This table collects our PBE results for the density, Young's modulus, Debye temperature and volume per atom of 15 crystals that contain hydrogen. We run all calculations in GPAW 26.7.0.

| crystal | density (g/cm³) | Young's modulus (GPa) | elastic Debye temperature (K) | volume per atom (Å³) |
|---|---|---|---|---|
| Cs2HF (R-3m) | 3.9 | 21.2 | 155.81 | 30.7 |
| K2HCl (R-3m) | 1.7 | 22.4 | 249.83 | 27.7 |
| Sr2AsH (P4/mmm) | 3.9 | 61.0 | 278.92 | 26.7 |
| RbKH2 (R-3m) | 2.1 | 23.0 | 239.86 | 25.1 |
| BaScGeH (P-6m2) | 4.6 | 66.8 | 279.15 | 23.1 |
| Ba2SrAl3Ge3H3 (R3) | 4.3 | 86.9 | 344.01 | 21.1 |
| K3NaH4 (Pm-3m) | 1.4 | 28.7 | 344.93 | 20.8 |
| Rb2KScH6 (Fm-3m) | 2.3 | 30.6 | 289.62 | 19.3 |
| KNaH2 (P4/mmm) | 1.4 | 32.2 | 381.19 | 18.8 |
| LaH2 (fluorite) | 5.2 | 86.0 | 343.26 | 15.1 |
| NaH (rock salt) | 1.4 | 45.5 | 504.97 | 14.1 |
| LuH2 (fluorite) | 9.3 | 153.1 | 389.89 | 10.5 |
| LiScCoH5 (P4/nmm) | 2.9 | 89.3 | 582.57 | 8.4 |
| LuTi3H8 (Pm-3m) | 5.7 | 104.8 | 437.28 | 8.0 |
| CrH2 (fluorite) | 5.2 | 253.8 | 814.89 | 5.8 |

- Sorting the rows by Young's modulus shows that the volume per atom mostly drops along the way, so a higher Young's modulus tends to mean a smaller volume per atom.
- The tendency does not hold for Sr2AsH and K3NaH4. Although Sr2AsH has the higher Young's modulus of the two, 61.0 GPa against 28.7 GPa, its volume per atom of 26.7 Å³ is larger than the 20.8 Å³ of K3NaH4.
- CrH2 has the highest Young's modulus in the table, 253.8 GPa, and Cs2HF has the lowest Young's modulus, 21.2 GPa.